Formation energy and mean nearest-neighbour distance of crystals that contain niobium

For 12 crystals that contain niobium I calculated the formation energy and mean nearest-neighbour distance with PBEsol, using VASP 6.6.1. The results are in the table below.

| crystal | formation energy (eV/atom) | mean nearest-neighbour distance (Å) |
|---|---|---|
| ZrTaNb5N7 (Cm) | -1.3156 | 2.1640 |
| Hf2NbAlO8 (I-4) | -3.2793 | 1.8911 |
| AgNbO3 (R3c) | -1.9332 | 1.9928 |
| BaNbAl2O6 (R32) | -2.6115 | 1.9788 |
| Ti3NbO8 (C222) | -3.0423 | 1.9506 |
| Hf4Ta2NbC7 (C2/m) | -0.9114 | 2.2474 |
| NbIr6W (P-6m2) | -0.5117 | 2.7126 |
| TiTaNbN3 (Imm2) | -1.4450 | 2.1333 |
| Nb4VC2N3 (Cm) | -0.9732 | 2.1214 |
| NbV2SnO8 (Immm) | -2.3042 | 1.9649 |
| TaNb4N5 (I4/mmm) | -1.1951 | 2.1672 |
| Ta3Nb2VN6 (P321) | -1.3381 | 2.0332 |

The highest formation energy in the table belongs to NbIr6W (-0.5117 eV/atom), the lowest to Hf2NbAlO8 (-3.2793 eV/atom). Crystals with a larger mean nearest-neighbour distance mostly have a higher formation energy as well, though not in every case. ZrTaNb5N7 does not fit the trend. Compared with Nb4VC2N3, its mean nearest-neighbour distance is larger (2.1640 Å against 2.1214 Å), while its formation energy is lower (-1.3156 eV/atom against -0.9732 eV/atom). Of the entries, 5 contain oxygen. Their mean formation energy is -2.6341 eV/atom, while the other crystals come to -1.0986 eV/atom.